### Net spin moment per atom and density of states near the Fermi level of crystals of four elements

The table below lists the net spin moment per atom and density of states near the Fermi level of 10 crystals of four elements, calculated with LDA in CP2K. The structures used here come from an earlier relaxation with r2SCAN, not with the method used for these values.

```
crystal    structure  net moment per atom (μB)  DOS within 0.2 eV of the Fermi level (states/eV per atom)
La2NiSnO6     P4/mmm                      0.06                                                       0.15
GaInCuO4         R3m                      0.15                                                       0.27
RbV2BiO6       I-42m                      0.06                                                       0.42
RbV2SbO6       I-42m                      0.05                                                       0.44
ZnCuSn2O6         R3                      0.10                                                       0.44
Sc2TiInO6         R3                      0.10                                                       0.45
In2CuGeO6      P-6m2                      0.00                                                       0.51
In2CuSnO6      P-6m2                      0.00                                                       0.52
LaSc2TiO6         R3                      0.10                                                       0.54
LaFe2BiO6         R3                      0.84                                                       0.57
```

Taking the 3 crystals that contain lanthanum on their own, their net spin moment per atom averages 0.33 μB, against 0.07 μB for the rest. I don't see a clear connection between the density of states near the Fermi level and the net spin moment per atom in these results.